### Lattice parameter a and density of crystals of space group Fm-3m that contain chromium

For 9 crystals of space group Fm-3m that contain chromium, I ran SevenNet-0 calculations in SevenNet and collected the lattice parameter a and density in the table below. The mean atomic mass is given by the composition, so it does not come out of the calculations.

| crystal | a (Å) | mean atomic mass (u) | density (g/cm³) |
|---|---|---|---|
| Sr2HfCrO6 | 8.000 | 50.2 | 6.5 |
| Rb2CrAgF6 | 8.811 | 44.5 | 4.3 |
| K2CrAgF6 | 8.717 | 35.2 | 3.5 |
| Sr2CrPbO6 | 8.169 | 53.0 | 6.5 |
| Sr2CrGeO6 | 7.752 | 39.6 | 5.6 |
| Sr2CrSnO6 | 8.001 | 44.2 | 5.7 |
| CrNi3 | 5.630 | 57.0 | 8.5 |
| V3Cr | 5.901 | 51.2 | 6.6 |
| Sr2TiCrO6 | 7.802 | 37.1 | 5.2 |

There is a tendency for the lattice parameter a to be smaller where the density is higher. Sr2CrPbO6 and Sr2TiCrO6 go against this: the density of Sr2CrPbO6 is higher (6.5 g/cm³ against 5.2 g/cm³), yet its lattice parameter a is larger (8.169 Å against 7.802 Å). CrNi3 sits at the low end with a lattice parameter a of 5.630 Å, and Rb2CrAgF6 at the high end with 8.811 Å.

Keep in mind that these calculations say nothing about whether each crystal can be made. Some of them exist only on paper.